Calculated values (HSE06, VASP) of the effective electron masses are tabulated for 7 crystals of three elements. The crystal structures had been relaxed beforehand with PBEsol. Mean atomic masses are taken from the formulas, not from the calculations.

| crystal | structure | mean atomic mass (u) | electron mass (mₑ) |
|---|---|---|---|
| RbMnSb | P4/nmm | 87 | 0.28 |
| PbTiO3 | Amm2 | 61 | 0.81 |
| SrTiO3 | Amm2 | 37 | 0.62 |
| Cs2PtCl6 | Fm-3m | 75 | 0.80 |
| ScNbO4 | Cmmm | 34 | 0.85 |
| TiCdN2 | I-42d | 47 | 0.63 |
| KTlO | C2/m | 86 | 0.39 |

The effective electron mass and the mean atomic mass tend to move in opposite directions. An exception is PbTiO3: its effective electron mass is larger than that of SrTiO3 (0.81 mₑ against 0.62 mₑ), yet its mean atomic mass is higher (61 u against 37 u). Effective electron mass: maximum for ScNbO4 (0.85 mₑ), minimum for RbMnSb (0.28 mₑ).